### Films that contain nickel: density of states near the Fermi level and work function

What follows is a table of density of states near the Fermi level and work function for 10 films that contain nickel, computed with PW91 in SIESTA. The structures were not relaxed with the same method. That step had been done with PBEsol beforehand.

| crystal | crystal structure | film | DOS within 0.2 eV of the Fermi level (states/eV per atom) | work function (eV) |
|---|---|---|---|---|
| Al5CoNi2Rh2(100) | C2/m | 11.7 Å | 0.47 | 4.1 |
| InNi2Bi(100) | Pmn2_1 | 6.0 Å | 0.70 | 4.2 |
| VNi2(010) | Immm | 3.5 Å | 2.18 | 4.3 |
| MnFeNiPd(110) | P4mm | 5.7 Å | 0.75 | 4.3 |
| TiGaNiRu(110) | P4mm | 6.5 Å | 0.49 | 4.4 |
| Mn2CoNi(110) | P4/mmm | 8.1 Å | 1.10 | 4.4 |
| NiPtSiGe(100) | Pmn2_1 | 7.0 Å | 0.46 | 4.7 |
| Ni2Ge(11-20) | P6_3/mmc | 6.0 Å | 0.71 | 4.7 |
| NiPd(10-10) | R-3m | 3.8 Å | 1.65 | 4.8 |
| NiAs2(111) | fluorite | 16.7 Å | 0.40 | 4.8 |

The density of states near the Fermi level is highest for VNi2(010) (2.18 states/eV per atom) and lowest for NiAs2(111) (0.40 states/eV per atom). There is no clear pattern linking the work function to the density of states near the Fermi level in these data.